Surface energy, work function and density of states near the Fermi level for a set of films that contain silicon

This table covers 14 films that contain silicon. Its columns show the surface energy, work function and density of states near the Fermi level. Each value is the result of a calculation with r2SCAN, done in the unnamed plane-wave code.

```
crystal,crystal structure,film,surface energy (J/m²),work function (eV),DOS within 0.2 eV of the Fermi level (states/eV per atom)
Si3C(11-20),R3m,8.5 Å,1.0,4.8,0.213
NbSiC2(10-10),P6_3mc,8.2 Å,1.6,3.9,0.216
MgSi(010),P-1,17.3 Å,0.8,3.1,0.248
W2SiGe(11-20),P-6m2,6.3 Å,1.7,4.4,0.344
NiPdSiGe(010),Pmc2_1,17.8 Å,1.7,4.2,0.391
ZrTiSi4(010),Amm2,9.0 Å,2.0,4.4,0.482
Ni2SiGe(010),Pmc2_1,11.5 Å,2.2,4.4,0.487
TiSi(100),Pnma,9.7 Å,2.5,2.9,0.502
CoNiSi2(001),P2_1,4.5 Å,1.4,4.8,0.506
TiVSi2Ge2(110),F222,6.2 Å,1.6,4.7,0.542
CoSi2(110),fluorite,3.8 Å,1.8,4.8,0.594
TiVSi4(010),Amm2,3.5 Å,2.2,4.6,0.710
ZrNi2Si2(100),I4/mmm,7.5 Å,2.4,4.6,0.802
HfCoNiSi2(010),C2/m,5.5 Å,2.6,4.6,0.829
```

At the top for surface energy stands HfCoNiSi2(010), with 2.6 J/m². At the bottom stands MgSi(010), with 0.8 J/m². In most cases, the crystal with the higher density of states near the Fermi level also has the higher surface energy. TiVSi2Ge2(110) and ZrTiSi4(010) go against the trend. The density of states near the Fermi level is 0.542 states/eV per atom for TiVSi2Ge2(110) and 0.482 states/eV per atom for ZrTiSi4(010). But the surface energy is 1.6 J/m² for TiVSi2Ge2(110) and 2.0 J/m² for ZrTiSi4(010), so it is lower for TiVSi2Ge2(110). Likewise, compare CoNiSi2(001) with W2SiGe(11-20). The density of states near the Fermi level is 0.506 states/eV per atom for CoNiSi2(001) and 0.344 states/eV per atom for W2SiGe(11-20). The surface energy is 1.4 J/m² for CoNiSi2(001) and 1.7 J/m² for W2SiGe(11-20). Here the crystal with the higher density of states near the Fermi level has the surface energy that is lower. TiSi(100) and CoNiSi2(001) nearly match in density of states near the Fermi level (0.502 states/eV per atom and 0.506 states/eV per atom). Their surface energy values, 2.5 J/m² and 1.4 J/m², are far apart.